Each row gives the calculated Debye temperature, longitudinal speed of sound and Young's modulus for one of 9 crystals that contain aluminium. The calculations used PET-OMat-S, run in UPET 0.3.1.

| crystal | elastic Debye temperature (K) | longitudinal speed of sound (km/s) | Young's modulus (GPa) |
|---|---|---|---|
| Al2NiAu (P3m1) | 265.7 | 4.4 | 89.5 |
| Al2Ga2SbAs2P (Ama2) | 339.1 | 5.1 | 93.2 |
| Al4CoNi (R-3m) | 432.2 | 6.4 | 112.5 |
| Al2Ga2AsP3 (Fmm2) | 430.8 | 6.2 | 114.2 |
| AlAgPtRu (F-43m) | 263.7 | 4.5 | 123.1 |
| Al3GaB2As5P (Cm) | 429.0 | 6.0 | 124.7 |
| Al4Co3Ni (Im-3m) | 527.6 | 6.7 | 205.2 |
| V3AlC2 (P6_3/mmc) | 785.2 | 8.6 | 344.8 |
| Sc2AlN3 (I4/mmm) | 909.4 | 9.9 | 365.3 |

No crystal in the table exceeds the Young's modulus of Sc2AlN3, which is 365.3 GPa. None falls below that of Al2NiAu, which is 89.5 GPa. Where the Young's modulus is higher, the longitudinal speed of sound is mostly higher too. The trend does not hold for AlAgPtRu against Al4CoNi. Although AlAgPtRu has a higher Young's modulus, 123.1 GPa compared with 112.5 GPa, its longitudinal speed of sound of 4.5 km/s is lower than the 6.4 km/s of Al4CoNi. The 3 crystals that contain gallium have a mean Young's modulus of 110.7 GPa, against 206.7 GPa for the others.